The volume per atom, effective hole mass and minimum direct gap shown for these 14 crystals of space group R3m are calculated values, obtained with r2SCAN in the unnamed code. Unlike the other columns, the mean atomic mass comes straight from the formula rather than from the calculations.

| crystal | volume per atom (Å³) | hole mass (mₑ) | minimum direct gap (eV) | mean atomic mass (u) |
|---|---|---|---|---|
| GaCdSbSe | 28.8 | 0.10 | 0.6 | 95.7 |
| Al2Ga2InSb5 | 30.3 | 0.11 | 0.4 | 91.7 |
| Al2SbAs | 26.1 | 0.26 | 1.1 | 62.7 |
| MgZn4Te5 | 29.6 | 0.27 | 1.8 | 92.4 |
| Zn3Hg2SeS4 | 22.7 | 0.32 | 0.7 | 80.5 |
| Mg2Zn3Te3Se2 | 27.8 | 0.35 | 1.2 | 78.5 |
| Cd2Pb2TeS3 | 32.7 | 0.38 | 1.1 | 107.9 |
| YSc3GaN5 | 11.6 | 0.58 | 1.6 | 36.4 |
| Si4SnC5 | 11.4 | 0.60 | 3.0 | 29.1 |
| Y2ScGaN4 | 12.5 | 0.61 | 1.8 | 43.6 |
| Y2Al2InN5 | 11.7 | 0.68 | 1.7 | 41.7 |
| Al2GaInBN5 | 10.7 | 0.70 | 1.5 | 31.9 |
| BaCaTi2O6 | 12.3 | 1.29 | 2.8 | 36.9 |
| Rb4CdAsP | 41.9 | 2.12 | 1.0 | 80.0 |

Crystals with a higher mean atomic mass tend to have a larger volume per atom as well. One pair that goes against it is GaCdSbSe and Rb4CdAsP. Although GaCdSbSe has the higher mean atomic mass, 95.7 u compared with 80.0 u, its volume per atom of 28.8 Å³ is smaller than the 41.9 Å³ of Rb4CdAsP. The same holds for Zn3Hg2SeS4 compared with Mg2Zn3Te3Se2. Although Zn3Hg2SeS4 has a higher mean atomic mass (80.5 u versus 78.5 u), its volume per atom of 22.7 Å³ is smaller than the value of 27.8 Å³ for Mg2Zn3Te3Se2. Averaged over the 3 crystals that contain cadmium, the volume per atom comes to 34.5 Å³. For the others it is 18.8 Å³. Calculations of this kind do not show whether all of these crystals can be made. Some of them exist only on paper.